Calculated change in volume per atom and distance to the site's neighbours of phosphorus-doped crystals

For 9 phosphorus-doped crystals, the change in volume per atom and distance to the site's neighbours were calculated with SevenNet-0. The program used was SevenNet. The table below shows the results.

| crystal | crystal structure | defect | change in volume (%) | mean distance to neighbours (Å) |
|---|---|---|---|---|
| Ge | diamond | P-doped, cell of 32 atoms | −0.69 | 2.42 |
| SiGe | Cm | P-doped, cell of 36 atoms | −0.14 | 2.41 |
| MgSe | R3m | P-doped, cell of 24 atoms | −0.07 | 2.50 |
| In2CdS4 | spinel | P-doped, cell of 28 atoms | 0.20 | 2.57 |
| SnO2 | rutile | P-doped, +2% biaxial strain in the (001) plane, cell of 24 atoms | 2.68 | 2.37 |
| Si4SnC5 | P3m1 | P-doped, cell of 30 atoms | 3.56 | 2.25 |
| Cu2O | P4_2/nnm | P-doped, +0.8% biaxial strain in the (001) plane, cell of 24 atoms | 4.17 | 2.14 |
| YScTa2O8 | P2 | P-doped, cell of 24 atoms | 4.27 | 2.29 |
| Mg2ZnO3 | I4/mmm | P-doped, cell of 30 atoms | 4.30 | 2.30 |

Among these crystals, the distance to the site's neighbours ranges from 2.14 Å for P-doped Cu2O to 2.57 Å for P-doped In2CdS4. Crystals with a larger distance to the site's neighbours mostly have a smaller change in volume per atom. This is a tendency, not a strict rule. The tendency does not hold for P-doped In2CdS4 and P-doped Ge. For P-doped In2CdS4, the distance to the site's neighbours is 2.57 Å and the change in volume per atom is 0.20 %. For P-doped Ge, they are 2.42 Å and −0.69 %. So P-doped In2CdS4 has the larger distance to the site's neighbours but the larger change in volume per atom. Split the table in two groups. The 4 crystals that contain oxygen have a mean distance to the site's neighbours of 2.27 Å, and all others have a mean of 2.43 Å.